Below, 9 crystals of space group Cm that contain silicon are listed together with their longitudinal speed of sound, bulk modulus and mean nearest-neighbour distance, which were obtained from SevenNet-l3i5 calculations in SevenNet.

| crystal | longitudinal speed of sound (km/s) | bulk modulus (GPa) | mean nearest-neighbour distance (Å) |
|---|---|---|---|
| Na4SiGeO6 | 5.84 | 58.45 | 1.90 |
| CuAgSi4P6 | 5.88 | 78.91 | 2.26 |
| La2SiGeO7 | 5.65 | 107.05 | 1.82 |
| HfIn2SiO7 | 5.28 | 111.64 | 1.85 |
| In4Si2GeSnO14 | 5.72 | 111.99 | 1.81 |
| Y2SiGeO7 | 6.83 | 128.72 | 1.80 |
| Sc2SiGeO7 | 7.82 | 147.17 | 1.76 |
| Hf6Co3NiSi6 | 5.17 | 177.99 | 2.45 |
| TaW3Si5 | 5.24 | 215.45 | 2.58 |

For Sc2SiGeO7 a longitudinal speed of sound of 7.82 km/s was obtained, the highest in the set, and for Hf6Co3NiSi6 one of 5.17 km/s, the lowest. Crystals with a larger mean nearest-neighbour distance tend to have a lower longitudinal speed of sound. An exception is found in CuAgSi4P6 and La2SiGeO7: the mean nearest-neighbour distance of CuAgSi4P6 is larger (2.26 Å against 1.82 Å), yet its longitudinal speed of sound is higher (5.88 km/s against 5.65 km/s). The 5 crystals that contain germanium have a mean longitudinal speed of sound of 6.37 km/s. For the others, the mean is 5.39 km/s.